Below are band gaps for 6 crystals of space group I-4. They come from calculations with LDA, carried out in VASP 6.6.1. The structures used here come from earlier relaxations with HSE06. The mean atomic mass is not a calculated result. It follows directly from the formula. Band gaps calculated with LDA are usually smaller than measured ones.

| crystal | band gap (eV) | mean atomic mass (u) |
|---|---|---|
| CdCu2GeSe4 | 0.000 | 78.50 |
| InAu2BS4 | 0.000 | 80.98 |
| ZnCu2GeSe4 | 0.000 | 72.62 |
| MgCu2GeSe4 | 0.225 | 67.49 |
| InCu2BS4 | 1.097 | 47.62 |
| AlCu2BS4 | 1.857 | 36.64 |

For the 3 entries that contain sulfur, the mean band gap is 0.985 eV. The remaining entries give 0.075 eV. On the whole, the band gap falls as the mean atomic mass rises: where the mean atomic mass is higher, the band gap is mostly smaller.